**Mean nearest-neighbour distance and formation energy for a set of crystals of four elements**

The table below lists the mean nearest-neighbour distance and formation energy of 15 crystals of four elements, calculated with rSCAN in GPAW. The mean atomic mass in the table is not a result of the calculations but follows directly from the formula.

```
crystal             mean atomic mass (u)  mean nearest-neighbour distance (Å)  formation energy (eV/atom)
AlIn2SbAs2 (P3m1)                  88.04                               2.6184                     -0.3345
In6SbAs2P3 (P3m1)                  87.79                               2.5985                     -0.3215
Ca2Cu2AsP (P-6m2)                  52.19                               2.5963                     -0.9499
Ga6SbAs2P3 (P3m1)                  65.24                               2.4177                     -0.3978
ZnAl2SiAs4 (I-42m)                 55.89                               2.4009                     -0.4576
LaYBe3As4 (P-6m2)                  61.62                               2.3605                     -0.6956
Ca2ScTaO6 (Fm-3m)                  40.21                               2.1424                     -3.3680
SrAl2B2Se7 (R32)                   59.67                               2.1227                     -0.7500
CuBSeS (P-4)                       46.35                               2.0794                     -0.3101
BaZrAl2O6 (I-42m)                  37.85                               2.0198                     -3.1601
SrAl2B2S7 (R32)                    32.30                               1.9912                     -1.0697
SrTiAl2O6 (R32)                    28.54                               1.9055                     -3.0626
AlInCu2O4 (P-3m1)                  41.61                               1.9042                     -1.6901
ScGaCu2O4 (P-3m1)                  38.22                               1.8959                     -2.0293
SrAl2B2O7 (R32)                    22.93                               1.5461                     -3.0648
```

Where a crystal has a higher formation energy than another, its mean atomic mass is in most cases higher as well. An exception is found for CuBSeS and LaYBe3As4: CuBSeS has the higher formation energy of the two (-0.3101 eV/atom against -0.6956 eV/atom), yet its mean atomic mass is lower (46.35 u against 61.62 u). The highest formation energy in the table is found for CuBSeS (-0.3101 eV/atom), and the lowest formation energy for Ca2ScTaO6 (-3.3680 eV/atom).

Not all of these crystals are necessarily accessible in practice. Such calculations cannot show this, and some of the structures are hypothetical.